Calculated distance to the site's neighbours, density of states near the Fermi level and change in volume per atom of point defects in crystals that contain tungsten

r2SCAN calculations in the unnamed code give the distance to the site's neighbours, density of states near the Fermi level and change in volume per atom of the 19 point defects in crystals that contain tungsten listed here.

| crystal | crystal structure | defect | mean distance to neighbours (Å) | DOS within 0.4 eV of the Fermi level (states/eV per atom) | change in volume (%) |
|---|---|---|---|---|---|
| Rh2WO6 | P4_2/mnm | V-doped, cell of 36 atoms | 1.904 | 0.29 | -1.382 |
| WGe | P2_13 | 6.25% P | 2.825 | 0.56 | -0.441 |
| V3Al2WC2 | P3m1 | Mn-doped, cell of 32 atoms | 2.039 | 0.53 | -0.011 |
| TaWMo2N4 | P-6m2 | Mn-doped, cell of 32 atoms | 2.251 | 0.30 | 0.104 |
| HfWN2 | P-6m2 | O-doped, cell of 36 atoms | 2.270 | 0.21 | 0.109 |
| HfWO4 | P-1 | 16.7% Nb | 2.097 | 0.44 | 0.374 |
| W4Si7Ge | Amm2 | Zn-doped, cell of 36 atoms | 2.649 | 0.21 | 0.376 |
| WMo4 | C2/m | 6.25% Ta | 2.754 | 0.50 | 0.549 |
| HfWCN | P3m1 | B-doped, cell of 36 atoms | 2.269 | 0.38 | 0.596 |
| TiW2MoO8 | Cm | 4.17% N | 1.933 | 0.23 | 0.720 |
| WMo2 | CdI2 type | Hf-doped, cell of 27 atoms | 2.787 | 0.49 | 0.897 |
| Al10WMo | P312 | In-doped, cell of 48 atoms | 2.845 | 0.18 | 1.100 |
| Ti2WMoSi4 | Pmm2 | 25% Ge, +1.5% biaxial strain in the (001) plane | 2.794 | 0.42 | 1.728 |
| Ta2W3Si8Ge2 | Fmm2 | 16.7% Bi | 2.769 | 0.24 | 1.736 |
| Ta2WMoC4 | Amm2 | S-doped, cell of 24 atoms | 2.360 | 0.42 | 2.850 |
| W2Mo3Si3 | Ibam | 8.33% Bi | 2.716 | 0.58 | 3.190 |
| W | bcc | 6.25% La | 2.811 | 0.50 | 3.200 |
| TaWO4 | Cmmm | 6.25% Br | 2.491 | 0.42 | 5.615 |
| W3Si5Ge | Fmm2 | 20% In | 2.729 | 0.27 | 7.546 |

Here the distance to the site's neighbours says little about the density of states near the Fermi level.